The following 8 films with (010) faces are listed with their band gap and mean nearest-neighbour distance, as calculated with r2SCAN in the program VASP 6.6.1.

| crystal | crystal structure | film | band gap (eV) | mean nearest-neighbour distance (Å) |
|---|---|---|---|---|
| TiNiGe2(010) | Pmn2_1 | 11.5 Å | 0.00 | 2.458 |
| Hf2TaC3(010) | Immm | 9.1 Å | 0.00 | 2.214 |
| TiSiGe(010) | Fdd2 | 4.3 Å | 0.00 | 2.486 |
| HfTiN(010) | Cmmm | 11.2 Å | 0.00 | 2.127 |
| NiRuSiGe(010) | Pmn2_1 | 16.5 Å | 0.00 | 2.357 |
| PbSnS2(010) | Amm2 | 4.1 Å | 1.72 | 2.618 |
| BeCd4Te3Se2(010) | Cm | 4.3 Å | 2.54 | 2.500 |
| CsGeBr2Cl(010) | Cm | 12.0 Å | 3.01 | 2.688 |

The mean nearest-neighbour distance generally follows the band gap. A larger band gap usually comes with a larger mean nearest-neighbour distance, though not in every case. One counterexample is BeCd4Te3Se2(010), whose band gap of 2.54 eV is larger than that of PbSnS2(010) (1.72 eV), although its mean nearest-neighbour distance, 2.500 Å, is smaller than the 2.618 Å of PbSnS2(010). The mean nearest-neighbour distance ranges from 2.127 Å for HfTiN(010) to 2.688 Å for CsGeBr2Cl(010).